The numbers below are calculated, not measured. They give volume per atom, maximum zone-centre phonon frequency without LO shift and minimum optical phonon frequency for 9 crystals of space group P-3m1, from PET-OMAD-S+D3(BJ) runs in UPET 0.3.1.

| crystal | volume per atom (Å³) | max. phonon at Γ, no LO shift (cm⁻¹) | min. optical phonon at Γ (cm⁻¹) |
|---|---|---|---|
| Y3Sc2InN6 | 12.613 | 613.50 | 79.6 |
| Hf2SN2 | 13.599 | 634.51 | 120.7 |
| YSc2N3 | 11.872 | 650.45 | 159.7 |
| Al2SeS | 21.873 | 478.96 | 30.2 |
| Sc2Ga3InN6 | 10.283 | 671.29 | 77.0 |
| NiO2 | 9.746 | 642.38 | 481.6 |
| Sc2Al3InN6 | 9.718 | 744.48 | 98.0 |
| AlInCu2O4 | 11.501 | 760.20 | 39.4 |
| MoTeSe | 20.735 | 325.23 | 33.1 |

Al2SeS has the largest volume per atom, at 21.873 Å³. Sc2Al3InN6 has the smallest, at 9.718 Å³. Maximum zone-centre phonon frequency without LO shift and volume per atom tend to go opposite ways. Where the maximum zone-centre phonon frequency without LO shift is higher, the volume per atom is usually smaller. AlInCu2O4 and NiO2 go against this. AlInCu2O4 has the higher maximum zone-centre phonon frequency without LO shift of the two (760.20 cm⁻¹ against 642.38 cm⁻¹), but its volume per atom is larger: 11.501 Å³ against 9.746 Å³. Group the crystals by whether they contain indium. The 4 that do have a mean volume per atom of 11.029 Å³. The others come to 15.565 Å³.